The table lists the volume per atom, Young's modulus and transverse speed of sound of 14 crystals of three elements, as calculated with PET-OMat-S in UPET 0.3.1.

```
crystal      structure  volume per atom (Å³)  Young's modulus (GPa)  transverse speed of sound (km/s)
Mg4HgTe5           I-4                35.005                     28                              1.52
Cd2TeSe            R3m                33.066                     37                              1.60
Ta4FeS8          F-43m                19.380                     65                              1.86
Ta3NbSe8          C2/m                22.771                    125                              2.62
LaZnSi        P6_3/mmc                22.602                    131                              3.09
Si11GeC2           R3m                17.585                    144                              4.60
GaPt9Sn2         P-3m1                16.264                    153                              1.79
LuScOs4         P6_3mc                17.239                    167                              1.96
TaFeSb    half-Heusler                17.581                    209                              2.67
Al3CuRu2        P4/mmm                13.509                    234                              3.62
ScIn2N3           Immm                12.564                    240                              3.69
Hf5CN4            I4/m                11.850                    376                              3.34
CoIr2Ru3         P-3m1                13.650                    442                              3.44
TaNb3N4           C2/c                10.885                    449                              4.24
```

The transverse speed of sound is highest for Si11GeC2, at 4.60 km/s, and lowest for Mg4HgTe5, at 1.52 km/s. The table shows a tendency for the transverse speed of sound to be higher in crystals whose Young's modulus is higher. One exception concerns Hf5CN4 and Si11GeC2. The Young's modulus is higher for Hf5CN4 (376 GPa) than for Si11GeC2 (144 GPa), while the transverse speed of sound of Hf5CN4, at 3.34 km/s, is lower than that of Si11GeC2, at 4.60 km/s. Averaged over the 3 crystals that contain nitrogen, the transverse speed of sound is 3.76 km/s. For the remaining crystals the mean is 2.62 km/s.